The surface energy, density of states near the Fermi level and work function below were calculated for 12 films with (11-20) faces with PBEsol, using VASP.

```
crystal           crystal structure    film  surface energy (J/m²)  DOS within 0.2 eV of the Fermi level (states/eV per atom)  work function (eV)
Nb2C(11-20)               CdI2 type   4.7 Å                   3.25                                                      0.846                 3.5
Ti2N(11-20)                    R-3m   4.5 Å                   2.89                                                      1.072                 3.3
Co6Cu(11-20)                   R-3m   6.1 Å                   2.73                                                      1.090                 4.6
Al2NiCuPt(11-20)               P3m1   6.1 Å                   1.68                                                      0.454                 4.7
Ti2S2O(11-20)                 P-6m2   8.4 Å                   0.99                                                      0.367                 4.5
NbWMo(11-20)                   P3m1   4.5 Å                   3.02                                                      1.138                 4.5
ZrN(11-20)                NiAs type  11.1 Å                   2.77                                                      0.560                 3.7
Sr2N(11-20)                    R-3m   9.5 Å                   0.65                                                      0.400                 2.3
NbMoB4(11-20)                P6/mmm   7.7 Å                   2.68                                                      0.425                 5.0
Nb2CN(11-20)                  P-6m2   7.4 Å                   3.01                                                      0.719                 4.0
PdTe2(11-20)              CdI2 type   6.1 Å                   0.70                                                      0.383                 4.9
Al2NiAg(11-20)                 R-3m   5.6 Å                   1.43                                                      0.542                 4.3
```

A higher surface energy tends to go with a higher density of states near the Fermi level. Against this tendency, the surface energy of Nb2CN(11-20) exceeds that of Co6Cu(11-20) (3.01 J/m² against 2.73 J/m²), while its density of states near the Fermi level is lower: 0.719 states/eV per atom against 1.090 states/eV per atom. Ti2S2O(11-20) likewise runs against the trend. Its surface energy of 0.99 J/m² is higher than the 0.65 J/m² of Sr2N(11-20), while its density of states near the Fermi level of 0.367 states/eV per atom is lower than the 0.400 states/eV per atom of Sr2N(11-20).